We calculated the density of states near the Fermi level and Fermi velocity of 7 crystals of the CdI2 type with LDA, using FLEUR, and the results are given below. All structures had first been relaxed with rev-vdW-DF2.

\begin{tabular}{lrr}
\hline
crystal & DOS within 0.2 eV of the Fermi level (states/eV per atom) & mean Fermi velocity (×10⁵ m/s) \\
\hline
PdS2 & 0.34 & 4.466 \\
PdSe2 & 0.42 & 5.684 \\
PtTe2 & 0.44 & 5.654 \\
NiTe2 & 0.56 & 5.761 \\
CoI2 & 0.91 & 2.319 \\
CoO2 & 0.91 & 1.603 \\
FeBr2 & 1.03 & 1.081 \\
\hline
\end{tabular}

Where the Fermi velocity was higher, the density of states near the Fermi level was usually lower. NiTe2 and PdS2 went against this. NiTe2 had the higher Fermi velocity, 5.761 ×10⁵ m/s against 4.466 ×10⁵ m/s, but its density of states near the Fermi level, 0.56 states/eV per atom, was higher than the 0.34 states/eV per atom of PdS2. At the top of the range in Fermi velocity stood NiTe2 with 5.761 ×10⁵ m/s, and at the bottom FeBr2 with 1.081 ×10⁵ m/s.